# Minimum direct gap, effective hole mass and maximum zone-centre phonon frequency without LO shift of crystals that contain caesium: calculated values

Please find below the minimum direct gap, effective hole mass and maximum zone-centre phonon frequency without LO shift of 13 crystals that contain caesium, which I calculated with PBEsol in the unnamed code.

| crystal | structure | minimum direct gap (eV) | hole mass (mₑ) | max. phonon at Γ, no LO shift (cm⁻¹) |
|---|---|---|---|---|
| Cs2PtH3F3 | Fmm2 | 2.8 | 2.839 | 2310.2 |
| CsCN | Amm2 | 5.0 | 1.804 | 2083.7 |
| CsLiTaNbO6 | R3m | 2.8 | 1.700 | 866.3 |
| CsLiMoS4 | F-43m | 1.7 | 1.183 | 497.3 |
| CsInMoS4 | F-43m | 1.2 | 0.834 | 440.5 |
| CsCaBr3 | P6_3/mmc | 4.1 | 1.559 | 280.7 |
| Cs5RbF6 | P-3m1 | 5.7 | 2.632 | 236.4 |
| Cs2Pb2Br3Cl3 | P-4m2 | 1.6 | 0.155 | 213.2 |
| Cs2Pb2Br3Cl3 | Pmmm | 1.5 | 0.156 | 212.0 |
| CsRbPb2Br6 | Pmn2_1 | 2.8 | 1.392 | 147.5 |
| Cs5AgTe3 | P-62m | 1.2 | 1.649 | 131.6 |
| CsRbPb2I6 | Pmn2_1 | 2.4 | 0.758 | 117.3 |
| CsF | rock salt | 5.6 | 1.820 | 114.8 |

There is a general tendency for the minimum direct gap to be larger where the effective hole mass is larger. For Cs5AgTe3 and CsRbPb2I6 the tendency is reversed. The effective hole mass is 1.649 mₑ for Cs5AgTe3 and 0.758 mₑ for CsRbPb2I6, while the minimum direct gap is 1.2 eV and 2.4 eV, so that the minimum direct gap of Cs5AgTe3 is smaller despite its larger effective hole mass.